Table contents: density of states near the Fermi level, distance to the site's neighbours and change in volume per atom of 18 point defects in crystals that contain aluminium, from PBE calculations performed with VASP.

```
crystal    crystal structure                      defect  DOS within 0.4 eV of the Fermi level (states/eV per atom)  mean distance to neighbours (Å)  change in volume (%)
TaNb3Al12               Pmmm   V-doped, cell of 32 atoms                                                       0.19                             2.80                 -0.90
TaNbAl6                 C2/m                    2.78% Ge                                                       0.19                             2.84                  0.01
Al3NiCu                 P3m1  Co-doped, cell of 30 atoms                                                       0.21                             2.55                 -0.18
AlGa                    Aem2  In-doped, cell of 32 atoms                                                       0.22                             2.86                  1.41
Al3Pt2                 P-3m1  Cd-doped, cell of 30 atoms                                                       0.22                             2.73                  1.69
AlAg                 WC type                    8.33% Pd                                                       0.26                             2.85                 -1.02
TiTaAl6               P4/mmm  Ga-doped, cell of 32 atoms                                                       0.31                             2.84                  0.04
Al2NiRu               P4/mmm  Ir-doped, cell of 32 atoms                                                       0.34                             2.74                  0.01
Ti4AlN5                 R-3m                       20% O                                                       0.35                             2.22                  0.96
Al2NiCu                   Cm                      25% Fe                                                       0.35                             2.67                 -1.03
Nb3AlCN3                Pmm2   P-doped, cell of 32 atoms                                                       0.36                             2.40                  3.47
Al                       fcc                    1.85% Pb                                                       0.37                             2.99                  2.06
ZnAl3             Cu3Au type  Ni-doped, cell of 32 atoms                                                       0.39                             2.75                 -2.05
CaAl2            cubic Laves  Pb-doped, cell of 24 atoms                                                       0.49                             3.00                  2.54
Al2CoRu              Heusler  Mo-doped, cell of 32 atoms                                                       0.51                             2.63                  1.10
AlMo3                  Pm-3n                    12.5% Mn                                                       0.53                             2.76                 -0.08
AlNi                    R-3m  Co-doped, cell of 32 atoms                                                       0.55                             2.61                 -0.14
TiAlPdAs              Pmn2_1                      25% Zn                                                       0.74                             2.86                  0.59
```

No clear relation between distance to the site's neighbours and change in volume per atom is apparent in this set. The distance to the site's neighbours ranges from 2.22 Å for Ti4AlN5 with 20% O to 3.00 Å for Pb-doped CaAl2. Distance to the site's neighbours is almost the same for Cd-doped Al3Pt2 and Ni-doped ZnAl3 (2.73 Å, 2.75 Å), whereas their change in volume per atom values are 1.69 % and -2.05 %.